Net spin moment per atom and elastic constant C13 in a set of crystals of three elements

Here I have collected net spin moment per atom and elastic constant C13 for 11 crystals of three elements. All values were calculated with PBEsol, using the unnamed code.

| crystal | net moment per atom (μB) | C13 (GPa) |
|---|---|---|
| TiVO4 (P-42_1m) | 0.167 | 161 |
| NbVO4 (I4_1md) | 0.333 | 157 |
| MnAl2Ir (P4/mmm) | 0.390 | 151 |
| MgCo3O4 (P4/mmm) | 1.013 | 138 |
| FeCo8Ni3 (P-31m) | 1.447 | 130 |
| NbCrC2 (P4/mmm) | 0.419 | 115 |
| TiIn3O6 (R3) | 0.045 | 107 |
| ZrCrN2 (P4/mmm) | 0.712 | 93 |
| Ca3MnO4 (P4/mmm) | 0.625 | 72 |
| YMnGa (P4/nmm) | 0.781 | 69 |
| CoPtF6 (R-3) | 0.375 | 38 |

FeCo8Ni3 has the largest net spin moment per atom here, at 1.447 μB, and TiIn3O6 the smallest, at 0.045 μB. There is no clear link between net spin moment per atom and elastic constant C13 in this set. Taking the 3 crystals that contain cobalt separately, their mean net spin moment per atom comes to 0.945 μB, while the others average 0.434 μB.